This section treats 9 films that contain chlorine. The table gives their band gap and ionisation energy, each computed with HSE06 in VASP. The geometries rest on PBEsol, with which we relax each crystal before the calculations reported here.

```
crystal         crystal structure                               film  band gap (eV)  ionisation energy (eV)
SiGe3Cl(010)                    –  13 Å, H-capped, Cl at the surface          0.966                    6.23
CsCl(110)               rock salt                              9.7 Å          5.433                    6.47
CuAgCl2(001)                    –            11 Å, Cu at the surface          2.375                    6.51
KCl(001)                rock salt                              9.4 Å          6.190                    7.20
PbCl2(110)               fluorite                             12.2 Å          4.265                    7.24
LiAgCl2(11-20)                R3m                              6.0 Å          4.364                    7.44
CsHClF(010)                  Ima2                             10.3 Å          6.324                    7.63
NaLiCl2(110)               P4/mmm                              8.1 Å          6.547                    7.71
Li2BrCl(11-20)               P3m1                             16.0 Å          6.483                    8.06
```

For the ionisation energy, Li2BrCl(11-20) marks the upper end of the table at 8.06 eV, and SiGe3Cl(010) marks the lower end at 6.23 eV. On the whole, the ionisation energy grows with the band gap, although the trend admits exceptions. CsCl(110) and PbCl2(110) depart from the trend. With a band gap of 5.433 eV, CsCl(110) exceeds PbCl2(110) (4.265 eV), yet the ionisation energy of CsCl(110), 6.47 eV, is lower than that of PbCl2(110), 7.24 eV. If we separate the 3 crystals that contain lithium from the rest, their mean ionisation energy is 7.74 eV, against 6.88 eV for the remainder.